Using the unnamed code with r2SCAN+rVV10, we computed the density of states near the Fermi level and work function of 10 films that contain nickel. The table summarizes the results. Prior to these calculations, each structure was relaxed using PBEsol.

| crystal | crystal structure | film | DOS within 0.2 eV of the Fermi level (states/eV per atom) | work function (eV) |
|---|---|---|---|---|
| Ni2SiGe(001) | P2_1 | 4.6 Å | 0.4 | 4.7 |
| Co2NiSi6(100) | I4/mmm | 5.6 Å | 0.4 | 4.9 |
| CoNiSiGe(001) | P2_1 | 13.6 Å | 0.4 | 4.6 |
| CoNiSi2(100) | P2_1 | 8.8 Å | 0.5 | 5.1 |
| CoNiRuGe6(110) | Imm2 | 9.8 Å | 0.6 | 4.9 |
| Al3CoNi2(10-10) | P-3m1 | 10.5 Å | 0.6 | 4.5 |
| FeNi(110) | P4/mmm | 8.7 Å | 0.7 | 4.7 |
| Co2Ni2Cu(10-11) | R-3m | 6.4 Å | 0.8 | 4.6 |
| FeNi2(110) | I4/mmm | 7.0 Å | 0.9 | 4.7 |
| NiPd(110) | P4/mmm | 7.5 Å | 1.2 | 5.0 |

Mean density of states near the Fermi level: 0.4 states/eV per atom for the 4 crystals that contain silicon, 0.8 states/eV per atom for the others. Here the density of states near the Fermi level does not follow the work function in any obvious way.